# Computed band gaps of crystals of space group P6_3/mmc

Using VASP with PBEsol, we calculated the band gaps of 6 crystals of space group P6_3/mmc. Here are the numbers. Unlike the other columns, the mean atomic mass is simply worked out from the formula.

| crystal | band gap (eV) | mean atomic mass (u) |
|---|---|---|
| I | 0.0 | 126.9 |
| KI | 3.8 | 83.0 |
| Zn | 0.0 | 65.4 |
| KBr | 4.2 | 59.5 |
| KCl | 4.8 | 37.3 |
| KF | 5.4 | 29.0 |

Going down the group in the series KF 5.4 eV, KCl 4.8 eV, KBr 4.2 eV, KI 3.8 eV, the band gap decreases at every step. The mean atomic mass and the band gap mostly move in opposite directions here. A crystal with a higher mean atomic mass usually has a smaller band gap. For KI against Zn it works the other way: the higher mean atomic mass belongs to KI (83.0 u against 65.4 u), but the band gap of KI is larger (3.8 eV against 0.0 eV).